### Ionisation energy, electron affinity and band gap of films that contain tellurium

The table below lists the ionisation energy, electron affinity and band gap of 9 films that contain tellurium, all calculated with PBEsol in GPAW 26.7.0 with local orbitals. The atomic positions and cell shapes come from an earlier relaxation with r2SCAN.

```
crystal          crystal structure    film  ionisation energy (eV)  electron affinity (eV)  band gap (eV)
RbInTe2(101)                I4/mcm  11.3 Å                    4.65                   3.247          1.399
Ge6TeSe5(010)                   Cm   5.9 Å                    5.15                   4.041          1.111
PbTe(010)                NiAs type  11.6 Å                    4.61                   4.226          0.380
YTeCl(11-20)                P6_3mc   4.2 Å                    5.60                   3.754          1.844
SnPbTe2(110)                P4/mmm  12.7 Å                    4.28                   3.530          0.751
Sc2GeTe4(100)                I-4m2   5.8 Å                    5.05                   4.213          0.835
Ge2BiSbTe5(010)                 Cm  12.1 Å                    4.53                   3.874          0.653
HgCdTe2(11-20)                P3m1  11.5 Å                    5.14                   4.193          0.945
Zn5Te4Se(010)                   Cm   4.2 Å                    5.46                   2.829          2.628
```

The electron affinity ranges from 2.829 eV for Zn5Te4Se(010) up to 4.226 eV for PbTe(010). On the whole, the band gap is smaller where the electron affinity is larger, although this is a tendency and not a strict rule.

Ge6TeSe5(010) and SnPbTe2(110) go against the tendency. Although the electron affinity of Ge6TeSe5(010) is larger (4.041 eV versus 3.530 eV), its band gap is larger than that of SnPbTe2(110) (1.111 eV versus 0.751 eV). Splitting the table in two, we find a mean electron affinity of 4.043 eV for the 3 crystals that contain germanium and of 3.630 eV for the rest.